## Crystals of the CsCl type that contain cobalt: net spin moment per atom, degree of spin polarisation near the Fermi level and Fermi velocity from calculations

What you see in the table are the net spin moment per atom, degree of spin polarisation near the Fermi level and Fermi velocity of 6 crystals of the CsCl type that contain cobalt, calculated with PBE using GPAW. These calculations use structures that were relaxed with a different method, PBEsol. The mean atomic mass is not a calculated result. It follows directly from the formula.

| crystal | mean atomic mass (u) | net moment per atom (μB) | degree of spin polarisation (%) | mean Fermi velocity (×10⁵ m/s) |
|---|---|---|---|---|
| TaCo | 120 | 0.817 | 7.2 | 2.78 |
| NbCo | 76 | 0.854 | 21.2 | 3.66 |
| BeCo | 34 | 0.126 | 38.6 | 3.57 |
| CoPt | 127 | 1.129 | 82.5 | 2.46 |
| CoRh | 81 | 1.511 | 60.7 | 3.06 |
| MnCo | 57 | 1.990 | 81.1 | 3.04 |

As a rough pattern, crystals with a larger net spin moment per atom also tend to have a higher degree of spin polarisation near the Fermi level, though not every pair follows it. TaCo and BeCo go against the trend. TaCo has the larger net spin moment per atom of the two (0.817 μB versus 0.126 μB), but its degree of spin polarisation near the Fermi level of 7.2 % is lower than the 38.6 % we get for BeCo. The net spin moment per atom is largest for MnCo (1.990 μB) and smallest for BeCo (0.126 μB).